## Minimum direct gap and mean nearest-neighbour distance for crystals that contain indium

The calculations covered 13 crystals that contain indium. They were done in GPAW with rSCAN. The table records the minimum direct gap and mean nearest-neighbour distance for each. These calculations did not show whether every crystal here can be made. Some exist only on paper.

<table>
<tr><th>crystal</th><th>minimum direct gap (eV)</th><th>mean nearest-neighbour distance (Å)</th></tr>
<tr><td>GaIn2As3 (I-4m2)</td><td>0.179</td><td>2.56</td></tr>
<tr><td>In3SbP2 (I-4m2)</td><td>0.285</td><td>2.62</td></tr>
<tr><td>In2AsP (R3m)</td><td>0.462</td><td>2.58</td></tr>
<tr><td>AlIn2N3 (I-4m2)</td><td>0.882</td><td>2.04</td></tr>
<tr><td>InTlTe2 (I4/mcm)</td><td>0.982</td><td>3.03</td></tr>
<tr><td>InP (zinc blende)</td><td>1.023</td><td>2.55</td></tr>
<tr><td>AlInAs2 (P3m1)</td><td>1.052</td><td>2.50</td></tr>
<tr><td>InP (wurtzite)</td><td>1.079</td><td>2.55</td></tr>
<tr><td>Al2InSbP2 (I-4m2)</td><td>1.318</td><td>2.47</td></tr>
<tr><td>Ga3InN4 (P-43m)</td><td>1.385</td><td>2.00</td></tr>
<tr><td>InAlN2 (P3m1)</td><td>1.407</td><td>1.95</td></tr>
<tr><td>GaInCu2O4 (P-3m1)</td><td>1.489</td><td>1.91</td></tr>
<tr><td>AlInAsP (Pmm2)</td><td>1.551</td><td>2.45</td></tr>
</table>

- AlInAsP had the largest minimum direct gap in the table, 1.551 eV. GaIn2As3 had the smallest, 0.179 eV.
- We saw a tendency in the table. Where the minimum direct gap was larger, the mean nearest-neighbour distance was mostly smaller.
- An exception appeared with InP (wurtzite). Its minimum direct gap of 1.079 eV exceeded the 0.882 eV of AlIn2N3. Its mean nearest-neighbour distance of 2.55 Å was nonetheless larger than that of AlIn2N3, which was 2.04 Å.